For 17 films that contain thorium, we calculated surface energy and mean nearest-neighbour distance with r2SCAN as implemented in the unnamed plane-wave code, and the results are collected below.

| crystal | crystal structure | film | surface energy (J/m²) | mean nearest-neighbour distance (Å) |
|---|---|---|---|---|
| ThGe2(100) | Cmmm | 4.0 Å | 1.11 | 2.713 |
| ThAg2(11-20) | P6/mmm | 9.6 Å | 1.37 | 2.940 |
| ThSbTe(100) | P4/nmm | 4.4 Å | 0.63 | 3.176 |
| ThCu2Si2(100) | P4/nmm | 4.1 Å | 1.48 | 2.452 |
| ThRu2Ge2(100) | I4/mmm | 4.2 Å | 1.76 | 2.512 |
| ThSb(001) | rock salt | 18.9 Å | 0.65 | 3.138 |
| Th3Na(111) | Cu3Au type | 11.4 Å | 0.83 | 3.414 |
| Th2Al(101) | I4/mcm | 9.0 Å | 1.28 | 3.060 |
| ThRh2Si2(100) | I4/mmm | 8.1 Å | 1.84 | 2.489 |
| ThGaRh(10-10) | P-62m | 6.1 Å | 1.50 | 2.682 |
| ThCd2(11-20) | P6/mmm | 10.0 Å | 1.05 | 3.067 |
| Th3Ge2(101) | P4/mbm | 3.6 Å | 1.53 | 2.914 |
| ThRu2B2(001) | Fddd | 7.5 Å | 2.30 | 2.185 |
| ThCd3(0001) | P6_3/mmc | 4.9 Å | 0.96 | 3.065 |
| ThTl3(111) | Cu3Au type | 11.0 Å | 0.67 | 3.285 |
| ThHg2(11-20) | P6_3/mmc | 7.2 Å | 1.15 | 3.059 |
| ThCl4(110) | I4_1/amd | 17.9 Å | 0.29 | 2.705 |

The largest mean nearest-neighbour distance in the table belongs to Th3Na(111) (3.414 Å), the smallest to ThRu2B2(001) (2.185 Å). On the whole, a crystal with a larger mean nearest-neighbour distance usually has a lower surface energy. The tendency does not hold for ThCd2(11-20) compared with ThCl4(110). Although the mean nearest-neighbour distance of ThCd2(11-20) is larger, at 3.067 Å against 2.705 Å, its surface energy of 1.05 J/m² is higher than the 0.29 J/m² of ThCl4(110). ThGe2(100) and ThCl4(110) have nearly the same mean nearest-neighbour distance (2.713 Å and 2.705 Å), but clearly different surface energies: 1.11 J/m² against 0.29 J/m².